### The maximum atomic spin moment and maximum gap near the Fermi level of point defects in crystals that contain aluminium

Calculations with r2SCAN in GPAW gave the maximum atomic spin moment and maximum gap near the Fermi level of 10 point defects in crystals that contain aluminium. The table below shows the results. Before the calculations, all structures were relaxed with PBE.

```
crystal,crystal structure,defect,max. spin moment of an atom (μB),max. gap near the Fermi level (eV)
Al5GaAsP5,Pmm2,"P-on-Al antisite (next to 1 As and 3 P), cell of 24 atoms",0.009,0.75
Al3GaAs3P,R3m,"As vacancy (site 2 of 3), cell of 31 atoms",0.065,0.34
InAlN2,Pmc2_1,"Cd-doped, +0.8% biaxial strain in the (001) plane, cell of 32 atoms",0.123,1.33
Al2AsP,R3m,"P interstitial, +1.2% biaxial strain in the (0001) plane, cell of 29 atoms",0.141,0.76
Ga3AlAs4,P3m1,"Ga vacancy (site 1 of 3), cell of 31 atoms",0.156,0.68
GaAlN2,R-3m,12.5% C,0.176,1.62
GaAlP2,R3m,"P vacancy (next to 3 Al and 1 Ga), cell of 27 atoms",0.179,1.17
AlGa5N6,Cm,"Ga vacancy (site 4 of 5), cell of 35 atoms",0.256,1.37
Al2O3,R3m,"8.33% N, −2% biaxial strain in the (0001) plane",0.267,3.02
AlIn3O6,R3,"In vacancy (site 3 of 3), cell of 39 atoms",0.336,1.93
```

Most crystals with a larger maximum atomic spin moment also show a larger maximum gap near the Fermi level. The Ga vacancy in Ga3AlAs4 goes against this tendency when set beside Cd-doped InAlN2. Its maximum atomic spin moment is larger (0.156 μB against 0.123 μB). Its maximum gap near the Fermi level is smaller (0.68 eV against 1.33 eV).